This table lists the substitution energy and distance to the site's neighbours of 10 antimony-doped crystals, as calculated with PET-OMAD-S in UPET 0.3.1.

| crystal | crystal structure | defect | substitution energy (eV) | mean distance to neighbours (Å) |
|---|---|---|---|---|
| TiTaCN | P4/mmm | Sb-doped, cell of 32 atoms | 6.8 | 2.20 |
| LiRh2Si2 | P4/mbm | Sb-doped, cell of 30 atoms | 1.9 | 2.70 |
| Ge3Sn3N8 | C2 | Sb-doped, cell of 28 atoms | 2.2 | 2.00 |
| MoC | NiAs type | Sb-doped, cell of 36 atoms | 5.1 | 2.29 |
| Nb4As3P | Cm | Sb-doped, cell of 48 atoms | 2.2 | 2.69 |
| Ti2SiGe | P2/m | Sb-doped, +1.5% biaxial strain in the (001) plane, cell of 24 atoms | 0.6 | 2.90 |
| IrSn2 | fluorite | Sb-doped, cell of 24 atoms | 0.2 | 2.72 |
| BaMg2Bi2 | P-3m1 | Sb-doped, cell of 30 atoms | -0.3 | 2.90 |
| HgCdTe2 | P-4m2 | Sb-doped, cell of 32 atoms | 1.0 | 2.72 |
| SiSn | Pmma | Sb-doped, cell of 32 atoms | 0.3 | 2.72 |

As a rule, a larger distance to the site's neighbours goes with a lower substitution energy in this table, though not in every case. Sb-doped Ti2SiGe and Sb-doped IrSn2 go against this tendency. The distance to the site's neighbours of Sb-doped Ti2SiGe is larger (2.90 Å against 2.72 Å), but its substitution energy is higher (0.6 eV against 0.2 eV). A mean distance to the site's neighbours of 2.77 Å is found for the 3 crystals that contain silicon, against 2.50 Å for the others. Here the defects carry no charge, and atoms are exchanged with the pure elements in computing their energies.